The table below lists the Debye temperature and effective electron mass of 8 crystals that contain zinc. I calculated all values with PBEsol in VASP.

```
crystal       structure  elastic Debye temperature (K)  electron mass (mₑ)
LiZnN            P2_1/c                         482.89               0.138
MgZnIn4O8         F-43m                         439.33               0.207
Zn3Al3AsP2S3         Cm                         408.49               0.190
ZnCdSi2As4          I-4                         324.34               0.065
ZnAlAsSe            R3m                         322.96               0.110
MgZnSe2           I-42d                         251.17               0.143
ZnCdTe2            P3m1                         183.63               0.071
Rb3KZnP2            R3m                         169.45               0.263
```

Debye temperature does not follow effective electron mass here in any way I can make out. No crystal in the table has a Debye temperature above that of LiZnN (482.89 K) or below that of Rb3KZnP2 (169.45 K). Keep in mind that these calculations say nothing about whether each crystal can actually be made. Some are known only on paper.